Below are 8 crystals of three elements. The density of states near the Fermi level and net spin moment per atom shown for them are PBEsol results from VASP 6.6.1.

\begin{tabular}{lrr}
\hline
crystal & DOS within 0.2 eV of the Fermi level (states/eV per atom) & net moment per atom (μB) \\
\hline
KCrAs (P4/nmm) & 0.8 & 0.000 \\
Eu3SO2 (P-3m1) & 1.4 & 3.452 \\
NdIrO3 (cubic perovskite) & 1.5 & 0.636 \\
Ga2NiO4 (I4/mmm) & 0.3 & 0.054 \\
FeCo6Pd (Pmm2) & 0.9 & 1.579 \\
NdFeS3 (cubic perovskite) & 2.2 & 1.194 \\
CoCu6Pt (P4/mmm) & 0.8 & 0.172 \\
CoRhAs (P-62m) & 1.2 & 0.376 \\
\hline
\end{tabular}

In the table, NdFeS3 has the highest density of states near the Fermi level. That value is 2.2 states/eV per atom. At the other end sits Ga2NiO4, with 0.3 states/eV per atom. Put the density of states near the Fermi level next to the net spin moment per atom. Where the density of states near the Fermi level is higher, the net spin moment per atom is mostly larger as well. NdIrO3 and FeCo6Pd break the pattern. The density of states near the Fermi level of NdIrO3 is higher: 1.5 states/eV per atom against 0.9 states/eV per atom. But its net spin moment per atom is smaller: 0.636 μB against 1.579 μB.